Below are 11 arsenic-doped crystals with their substitution energy, change in volume per atom and distance to the site's neighbours. We computed them with PBEsol, using the unnamed plane-wave code.

| crystal | crystal structure | defect | substitution energy (eV) | change in volume (%) | mean distance to neighbours (Å) |
|---|---|---|---|---|---|
| NbAl3 | I4/mmm | As-doped, cell of 36 atoms | 1.077 | 0.066 | 2.821 |
| GaInP2 | Cm | As-doped, cell of 36 atoms | 0.160 | 0.720 | 2.446 |
| CdAg2SiS4 | Pmn2_1 | As-doped, cell of 32 atoms | 1.754 | 0.652 | 2.309 |
| Cu2HgSiTe4 | I-42m | As-doped, cell of 32 atoms | 0.431 | -1.554 | 2.403 |
| In5AgSe4S4 | P-42m | As-doped, cell of 28 atoms | 1.316 | -0.745 | 2.570 |
| GaInSb2 | P1 | As-doped, cell of 36 atoms | -0.202 | -1.189 | 2.584 |
| BaSi2 | P4_332 | As-doped, cell of 24 atoms | -0.248 | 1.028 | 2.556 |
| Co3RuSi4 | R3 | As-doped, cell of 32 atoms | 1.228 | 0.742 | 2.616 |
| Si5Ge7 | C2 | As-doped, cell of 36 atoms | 0.586 | 0.089 | 2.480 |
| Ca2SnO4 | Pbam | As-doped, cell of 28 atoms | 6.406 | 6.264 | 2.648 |
| Ni3IrSi4 | Pm | As-doped, cell of 32 atoms | 0.780 | 0.827 | 2.490 |

Knowing the substitution energy of a crystal here does not tell much about its change in volume per atom. The defects are neutral. Their energies are for atoms exchanged with the pure elements.